**Table: electron affinity and minimum direct gap of films with (11-20) faces**

Entries: 7 films with (11-20) faces. Columns: electron affinity and minimum direct gap, as calculated with PBEsol+D3 in GPAW. The crystal structures had been relaxed with PBEsol before these calculations.

| crystal | crystal structure | film | electron affinity (eV) | minimum direct gap (eV) |
|---|---|---|---|---|
| AlGaInAs3(11-20) | P3m1 | 6.2 Å | 4.9 | 0.6 |
| AlGaAsN(11-20) | P3m1 | 5.3 Å | 4.6 | 0.8 |
| Cd2HgTe2Se(11-20) | P3m1 | 9.0 Å | 4.2 | 1.1 |
| Ga3AsP2(11-20) | P3m1 | 7.8 Å | 4.2 | 1.5 |
| Cd2PI(11-20) | P3m1 | 4.3 Å | 3.4 | 2.6 |
| MgZnNF(11-20) | P-6m2 | 3.5 Å | 2.8 | 2.5 |
| BeO(11-20) | wurtzite | 4.0 Å | 0.7 | 6.0 |

The minimum direct gap spans 0.6 eV (AlGaInAs3(11-20)) to 6.0 eV (BeO(11-20)). In most cases a larger minimum direct gap comes with a smaller electron affinity.

The comparison between Cd2PI(11-20) and MgZnNF(11-20) breaks the pattern. The minimum direct gap is 2.6 eV for Cd2PI(11-20) and 2.5 eV for MgZnNF(11-20), but the electron affinity of Cd2PI(11-20), 3.4 eV, is larger than the 2.8 eV found for MgZnNF(11-20). Mean minimum direct gap: 1.0 eV for the 3 crystals that contain gallium, 3.0 eV for the rest.